# Lattice parameter a, density, Fermi velocity and density of states near the Fermi level of crystals with the fcc structure

Calculations with SCAN, run in GPAW 26.7.0, provide the lattice parameter a, density, Fermi velocity and density of states near the Fermi level of the 9 crystals with the fcc structure in the table below.

\begin{tabular}{lrrrr}
\hline
crystal & a (Å) & density (g/cm³) & mean Fermi velocity (×10⁵ m/s) & DOS within 0.2 eV of the Fermi level (states/eV per atom) \\
\hline
Y & 5.080 & 4.504 & 3.36 & 1.644 \\
Zr & 4.522 & 6.551 & 4.96 & 1.437 \\
Rh & 3.803 & 12.423 & 6.45 & 1.210 \\
Ru & 3.775 & 12.478 & 7.14 & 1.005 \\
Li & 4.371 & 0.552 & 8.52 & 0.470 \\
Ir & 3.808 & 23.130 & 8.68 & 0.776 \\
Cu & 3.570 & 9.280 & 11.45 & 0.284 \\
Sb & 4.739 & 7.598 & 14.26 & 0.675 \\
Ag & 4.091 & 10.462 & 14.67 & 0.257 \\
\hline
\end{tabular}

Crystals with a larger lattice parameter a mostly have a lower density. The tendency does not hold for Ir and Cu. Although Ir has a larger lattice parameter a (3.808 Å against 3.570 Å), its density is higher than that of Cu (23.130 g/cm³ against 9.280 g/cm³).

Another exception comes from Sb and Li. The lattice parameter a of Sb is larger (4.739 Å versus 4.371 Å), yet Sb has a higher density than Li, with 7.598 g/cm³ compared with 0.552 g/cm³. With 3.775 Å and 3.808 Å, Ru and Ir almost match in lattice parameter a, yet they reach a density of 12.478 g/cm³ and 23.130 g/cm³. The density ranges from 0.552 g/cm³ for Li to 23.130 g/cm³ for Ir.